# Table of minimum optical phonon frequency and elastic constant C33 for crystals that contain indium

Calculations with PBEsol in VASP 6.6.1 gave the minimum optical phonon frequency and elastic constant C33 shown here for 10 crystals that contain indium.

| crystal | min. optical phonon at Γ (cm⁻¹) | C33 (GPa) |
|---|---|---|
| GaIn2N3 (P-3m1) | 106 | 388 |
| GaInAg2O4 (P-3m1) | 28 | 376 |
| Ga2InN3 (I4/mmm) | -123 | 313 |
| Sc2GaInO6 (P-3m1) | 69 | 265 |
| Sc2InN3 (P3m1) | 84 | 231 |
| In2SbP (R-3m) | 79 | 94 |
| In3As2N (I-4m2) | 39 | 89 |
| InCu3O2 (R-3m) | 74 | 88 |
| In2Co (I4/mcm) | 44 | 83 |
| In4SbAsP2 (P-42m) | 45 | 80 |

Across the table, the elastic constant C33 ranges from 80 GPa for In4SbAsP2 to 388 GPa for GaIn2N3. A relation between elastic constant C33 and minimum optical phonon frequency cannot be made out from these values. Mean elastic constant C33: 336 GPa for the 4 crystals that contain gallium, 111 GPa for the rest. In the phonon frequencies listed here, a negative value represents an imaginary frequency, and an imaginary frequency means the structure is unstable in the given form.